The table lists the formation energy, volume per atom and density of states near the Fermi level of 9 crystals that contain ruthenium, all calculated with PBEsol in VASP.

```
crystal             formation energy (eV/atom)  volume per atom (Å³)  DOS within 0.2 eV of the Fermi level (states/eV per atom)
La2NiRuO6 (P4/mmm)                     −2.2177                 11.57                                                      0.509
CaZrRuPbO6 (F-43m)                     −2.1826                 12.82                                                      0.280
Ru2O3 (R-3c)                           −0.8256                 10.30                                                      0.661
Al4CoNi2Ru (Pmmm)                      −0.6731                 12.03                                                      0.371
TiRu6W (P4/mmm)                        −0.1006                 13.86                                                      1.169
Rh3Ru7 (P-6m2)                          0.0022                 13.38                                                      0.975
CoNiRu (Imm2)                           0.1027                 11.23                                                      1.248
Ru6W (I4/mmm)                           0.1127                 13.72                                                      1.038
CuRu3 (R-3m)                            0.1862                 13.07                                                      0.885
```

CuRu3 has the highest formation energy in the table, 0.1862 eV/atom, and La2NiRuO6 has the lowest, at −2.2177 eV/atom. As a rule, though not without exceptions, a higher density of states near the Fermi level goes with a higher formation energy in this table.

Compare TiRu6W with CuRu3: a higher density of states near the Fermi level for TiRu6W (1.169 states/eV per atom against 0.885 states/eV per atom) comes with a lower formation energy (−0.1006 eV/atom against 0.1862 eV/atom). The 3 crystals that contain oxygen have a mean formation energy of −1.7420 eV/atom, the others one of −0.0617 eV/atom.